Results for crystals that contain bismuth: maximum zone-centre phonon frequency without LO shift, elastic constant C33 and density

Below are the maximum zone-centre phonon frequency without LO shift, elastic constant C33 and density of 10 crystals that contain bismuth. None of these values is measured: each was calculated with MACE-MPA-0+D3(BJ), using MACE.

```
crystal      structure  max. phonon at Γ, no LO shift (cm⁻¹)  C33 (GPa)  density (g/cm³)
BiAsTe2S           R3m                                   235         12             6.59
Bi2IBrO2          P4mm                                   454         13             8.26
BiSbSe3            R3m                                   202         39             6.91
GaIn3Bi2As2      P-4m2                                   209         65             6.44
Ba2Ca2BiPS        I4mm                                   382         72             4.56
LuBiS2O         P4/nmm                                   479         79             7.49
GaBi3O6             R3                                   564         84             8.95
LaGaBi2O6           R3                                   573        102             8.06
Ga2BiN3           P3m1                                   665        250             7.81
AlGaBi2O6          R-3                                   682        253             8.83
```

As the maximum zone-centre phonon frequency without LO shift becomes higher, the elastic constant C33 mostly becomes higher too, with some exceptions. The trend does not hold everywhere. Compare BiAsTe2S and BiSbSe3, with a maximum zone-centre phonon frequency without LO shift of 235 cm⁻¹ and 202 cm⁻¹ respectively. Although BiAsTe2S has the higher maximum zone-centre phonon frequency without LO shift, its elastic constant C33 of 12 GPa is lower than the 39 GPa found for BiSbSe3.